I computed densities of states near the Fermi level for 6 crystals of three elements with PBE, using GPAW. The results are in the table. The mean atomic mass follows from the formula alone.

```
crystal  structure  DOS within 0.2 eV of the Fermi level (states/eV per atom)  mean atomic mass (u)
ZnSiBi2        R3m                                                        0.3                127.86
MoSeO2      P4/mmm                                                        0.2                 51.73
TiTaGe4       F222                                                        0.3                 86.56
CoPdSi2     P2_1/m                                                        0.3                 55.38
CdCu3S4       P3m1                                                        0.7                 53.91
Mg2BiBr       R-3m                                                        0.1                 84.37
```

CdCu3S4 has the highest density of states near the Fermi level in the table, 0.7 states/eV per atom. Mg2BiBr has the lowest, 0.1 states/eV per atom. There is no obvious link between the density of states near the Fermi level and the mean atomic mass in these data.